We used UPET with PET-OMat-S to calculate the bulk modulus, formation energy and Young's modulus of 12 crystals that contain silicon. The table shows the values.

```
crystal,bulk modulus (GPa),formation energy (eV/atom),Young's modulus (GPa)
Pd4Ir4Si5Ge3 (Pm),162.5,-0.55,179
Li18Si5Ge3 (P3m1),37.4,-0.29,67
Fe2SiGe3 (Fmm2),128.0,-0.08,192
NiPtSi2 (Pmn2_1),169.4,-0.55,170
Si4Ge4SnPbC2 (Cm),75.9,0.42,99
Mg3AlSi8 (R-3m),62.0,0.09,92
VPdSi (P-62m),156.7,-0.48,182
Ba2SrSi6 (P-3m1),51.8,-0.34,87
TiCrSiC (R3m),160.7,-0.41,88
Ta5SiB2 (I4/mcm),244.4,-0.67,422
PdPt2RuSi4 (Pm),175.9,-0.65,198
Ni3PdSi4 (P2_1/m),157.2,-0.47,153
```

- At 0.42 eV/atom, the formation energy of Si4Ge4SnPbC2 is the highest in the set. The formation energy of Ta5SiB2 is the lowest, at -0.67 eV/atom.
- Crystals with a higher bulk modulus mostly have a lower formation energy.
- For Si4Ge4SnPbC2 and Li18Si5Ge3 the order is not as expected. Si4Ge4SnPbC2 has a higher bulk modulus (75.9 GPa against 37.4 GPa) and a higher formation energy (0.42 eV/atom against -0.29 eV/atom).
- A second deviation occurs for Fe2SiGe3 and Ba2SrSi6. Although the bulk modulus of Fe2SiGe3 is higher (128.0 GPa against 51.8 GPa), its formation energy is higher (-0.08 eV/atom against -0.34 eV/atom).
- Averaged over the 4 crystals that contain germanium, the formation energy is -0.12 eV/atom. The other crystals average -0.43 eV/atom.